Here are the minimum direct gaps of 11 crystals of two elements, as obtained from r2SCAN calculations with Quantum ESPRESSO. Before these calculations, the structures had been relaxed with PBEsol. The mean atomic mass column needs no calculation, since it is fixed by the formula.

| crystal | mean atomic mass (u) | minimum direct gap (eV) |
|---|---|---|
| SiO2 (P4_12_12) | 20.03 | 6.1 |
| TiO2 (P6_3/mmc) | 26.62 | 3.9 |
| Si3N4 (Fd-3m) | 20.04 | 4.0 |
| TiO2 (P1) | 26.62 | 4.3 |
| ZnCl2 (Pnnm) | 45.43 | 4.0 |
| ZrS2 (P4_2/nmc) | 51.78 | 1.2 |
| KCl (CsCl type) | 37.27 | 6.0 |
| AlF3 (ReO3 type) | 20.99 | 9.4 |
| Na2O (antifluorite) | 20.66 | 2.5 |
| Li3P (P6_3/mmc) | 12.95 | 2.6 |
| RbBr (P6_3/mmc) | 82.69 | 4.6 |

Sorting by mean atomic mass does not put the minimum direct gap in any recognizable order. AlF3 and Na2O have nearly the same mean atomic mass (20.99 u and 20.66 u), but clearly different minimum direct gaps: 9.4 eV and 2.5 eV. AlF3 has the largest minimum direct gap in the table at 9.4 eV, and ZrS2 the smallest minimum direct gap at 1.2 eV.